Survey of crystals that contain phosphorus with respect to minimum direct gaps

For 9 crystals that contain phosphorus, the minimum direct gaps were calculated with B3PW91 using PySCF. The results are collected in the following table. The geometries were taken from an earlier relaxation carried out with PBEsol. The mean atomic mass listed in the table is not a result of the calculations but follows directly from the chemical formula.

| crystal | mean atomic mass (u) | minimum direct gap (eV) |
|---|---|---|
| GaInP2 (P3m1) | 61.6 | 1.730 |
| CdSnP2 (I-42d) | 73.3 | 1.547 |
| In4As3P (P-43m) | 89.4 | 0.823 |
| AlCuAs2P2 (C2) | 50.4 | 2.273 |
| Ga2SbP (P-4m2) | 73.0 | 1.198 |
| Al2SbP (P-4m2) | 51.7 | 1.716 |
| B2PN (P3m1) | 16.7 | 2.405 |
| KNa2P (Heusler) | 29.0 | 2.269 |
| OsP2 (Pnnm) | 84.1 | 2.263 |

As a rule, the crystals whose mean atomic mass is higher are those whose minimum direct gap is smaller. The tendency is not without exceptions. The tendency does not hold for OsP2 and Ga2SbP: with 84.1 u the mean atomic mass of OsP2 is higher than the 73.0 u of Ga2SbP, while the minimum direct gap of OsP2, 2.263 eV, is larger than that of Ga2SbP, 1.198 eV. The minimum direct gap ranges from 0.823 eV for In4As3P to 2.405 eV for B2PN.